Computed formation energy and volume per atom of crystals that contain neodymium

The values of formation energy and volume per atom below were calculated, not measured. They cover 7 crystals that contain neodymium and were obtained with PBE in VASP. The mean atomic mass is not a result of the calculations. It follows from the formula.

| crystal | structure | formation energy (eV/atom) | mean atomic mass (u) | volume per atom (Å³) |
|---|---|---|---|---|
| NdFe4Co5Si4 | I4/mcm | -0.41 | 55 | 12.4 |
| NdCd4Ni | Cmcm | -0.21 | 109 | 22.4 |
| NdMnGa3 | Pnma | -0.37 | 82 | 19.4 |
| Nd2Ni3Ge2 | Pmma | -0.60 | 87 | 18.5 |
| Nd3GaNiSe7 | P6_3 | -1.60 | 93 | 25.0 |
| Nd2Fe15Mo2 | R-3m | 0.05 | 69 | 14.0 |
| Nd3Mn3Sb4 | Fdd2 | -0.44 | 108 | 24.8 |

Where the mean atomic mass is higher, the volume per atom is usually larger too. One exception involves NdCd4Ni and Nd3GaNiSe7. Of the two, NdCd4Ni has the higher mean atomic mass, 109 u to 93 u. Its volume per atom, at 22.4 Å³, is smaller than the 25.0 Å³ of Nd3GaNiSe7. Of all entries, Nd3GaNiSe7 has the largest volume per atom (25.0 Å³). NdFe4Co5Si4 has the smallest (12.4 Å³). The 3 crystals that contain nickel have a mean volume per atom of 22.0 Å³. The others average 17.6 Å³.